Bulk modulus, volume per atom and density in a set of elemental crystals

Using PW91 in VASP, the bulk modulus, volume per atom and density were calculated for 9 elemental crystals, and these values make up the table below.

| crystal | structure | bulk modulus (GPa) | volume per atom (Å³) | density (g/cm³) |
|---|---|---|---|---|
| Si | diamond | 89.0 | 20.4 | 2.28 |
| Si | R-3 | 80.5 | 18.3 | 2.55 |
| Al | fcc | 74.9 | 16.6 | 2.70 |
| Ge | P6_3/mmc | 59.1 | 24.1 | 5.00 |
| Ge | P4_32_12 | 51.7 | 21.8 | 5.54 |
| Ni | fcc | 196.0 | 10.9 | 8.95 |
| Mo | bcc | 259.8 | 15.9 | 10.05 |
| Ru | fcc | 306.6 | 13.9 | 12.08 |
| W | bcc | 302.1 | 16.2 | 18.80 |

At 24.1 Å³, the volume per atom of Ge (P6_3/mmc) is the largest in the table, whereas Ni has the smallest volume per atom, with 10.9 Å³. Crystals with a higher bulk modulus tend to have a smaller volume per atom, although this is a general tendency and not a strict rule. One exception can be seen when comparing Si (diamond) with Al. Although Si (diamond) has the higher bulk modulus (89.0 GPa against 74.9 GPa), its volume per atom of 20.4 Å³ is larger than that of Al, which is 16.6 Å³.